# Calculated net spin moment per atom and formation energy of crystals that contain barium

For 8 crystals that contain barium we calculated the net spin moment per atom and formation energy with PBE+U, using VASP, and collected the results in the table below.

```
crystal,net moment per atom (μB),formation energy (eV/atom)
BaMn2As2O10 (Fddd),0.400,-1.921
Ba3FeIr2O9 (P6_3/mmc),0.000,-2.167
Ba3CoPtO6 (C2/c),0.273,-2.274
BaMn3Sn4O12 (Im-3),0.250,-2.165
Ba4Ni6MoO16 (Fmm2),0.000,-1.781
BaEu2Ir4Si16 (I4/mmm),0.593,-0.423
Ba3CrPdO6 (C2/c),0.000,-2.353
Ba3V4O9 (C2),0.500,-2.732
```

The formation energy is almost the same for Ba3FeIr2O9 (-2.167 eV/atom) and BaMn3Sn4O12 (-2.165 eV/atom), yet the net spin moment per atom differs clearly, 0.000 μB against 0.250 μB. The formation energy and the net spin moment per atom do not follow each other in any clear way here.